What follows is a table of 10 films that contain oxygen. For each, the band gap and electron affinity come from calculations with optB86b-vdW, carried out in VASP. The atomic positions and cell shapes come from an earlier relaxation with PBEsol, a different method from the one used for the values themselves.

\begin{tabular}{lrrrr}
\hline
crystal & crystal structure & film & band gap (eV) & electron affinity (eV) \\
\hline
NaAlO2(11-20) & R-3m & 8.6 Å & 2.925 & 2.2 \\
MgO(001) & – & 10 Å, Mg at the surface & 3.485 & 1.9 \\
NbInO4(001) & P2/c & 5.1 Å & 2.682 & 4.4 \\
MgZnO2(11-20) & P3m1 & 8.2 Å & 2.153 & 3.7 \\
YVO4(100) & I4\_1/amd & 7.1 Å & 3.087 & 4.4 \\
Mg3Ge2O5(001) & – & 10 Å, Ge at the surface & 1.808 & 3.4 \\
TiO2(100) & P4\_2/mnm & 11.5 Å & 2.090 & 5.7 \\
Ba2SO(11-20) & R-3m & 6.2 Å & 1.484 & 2.3 \\
CuScO2(11-20) & P6\_3/mmc & 8.0 Å & 2.117 & 2.3 \\
Ga2O3(100) & C2/m & 6.0 Å & 2.283 & 4.9 \\
\hline
\end{tabular}

No crystal here exceeds MgO(001) in band gap, which reaches 3.485 eV, and none falls below Ba2SO(11-20), at 1.484 eV. In this table, the electron affinity and the band gap show no clear relation to each other.